### Calculated band gap and formation energy of crystals of space group P2_1/c

We calculated the band gap and formation energy for 8 crystals of space group P2_1/c with PBE in GPAW, and the results are listed below. The mean atomic mass is worked out from the formula, not from the calculations.

| crystal | mean atomic mass (u) | band gap (eV) | formation energy (eV/atom) |
|---|---|---|---|
| TaNbO4 | 56.31 | 0.000 | -2.556 |
| TaNO | 70.32 | 1.926 | -1.893 |
| CoSb2 | 100.82 | 0.000 | -0.173 |
| CoAgP4 | 48.45 | 0.000 | -0.122 |
| SiPSe3 | 59.19 | 1.317 | -0.023 |
| CoAgAs4 | 77.75 | 0.000 | -0.022 |
| CoAgSb4 | 108.97 | 0.000 | 0.000 |
| CoAgBi4 | 167.12 | 0.000 | 0.138 |

Crystals with a higher formation energy mostly have a higher mean atomic mass as well. The trend is not followed by CoAgP4 and TaNO. The formation energy of CoAgP4 is higher (-0.122 eV/atom, against -1.893 eV/atom for TaNO), while the mean atomic mass of CoAgP4, at 48.45 u, is lower than the 70.32 u of TaNO. If you take only the 5 crystals that contain cobalt, their formation energy averages -0.036 eV/atom, compared with -1.491 eV/atom for the rest. With PBE, calculated band gaps are usually smaller than the measured ones.